# Crystals that contain indium: static permittivity, density and refractive index

Values of static permittivity, density and refractive index for 6 crystals that contain indium are given below. They were calculated with Quantum ESPRESSO at the PBEsol level.

\begin{tabular}{lrrrr}
\hline
crystal & structure & static relative permittivity & density (g/cm³) & long-wavelength refractive index \\
\hline
Sc2GaIn3N6 & C2/m & 50.3 & 7.037 & 3.081 \\
MgHfIn2O6 & P-3m1 & 18.8 & 6.989 & 2.192 \\
Al2Ga3InN6 & P-4m2 & 10.5 & 5.475 & 2.434 \\
Y3Al2InN6 & P31m & 13.0 & 4.863 & 2.585 \\
Al5InN6 & P3m1 & 9.5 & 4.109 & 2.263 \\
AlInP2 & P3m1 & 11.8 & 3.708 & 3.067 \\
\hline
\end{tabular}

In most cases, the crystal with the higher static permittivity also has the higher density. The tendency does not hold for Y3Al2InN6 and Al2Ga3InN6. Here Y3Al2InN6 has the higher static permittivity, 13.0 against 10.5, but a lower density, 4.863 g/cm³ against 5.475 g/cm³. Of all crystals listed, Sc2GaIn3N6 has the highest density (7.037 g/cm³) and AlInP2 the lowest (3.708 g/cm³). Some of these crystals exist only on paper. Calculations like these cannot show whether all of them can be made.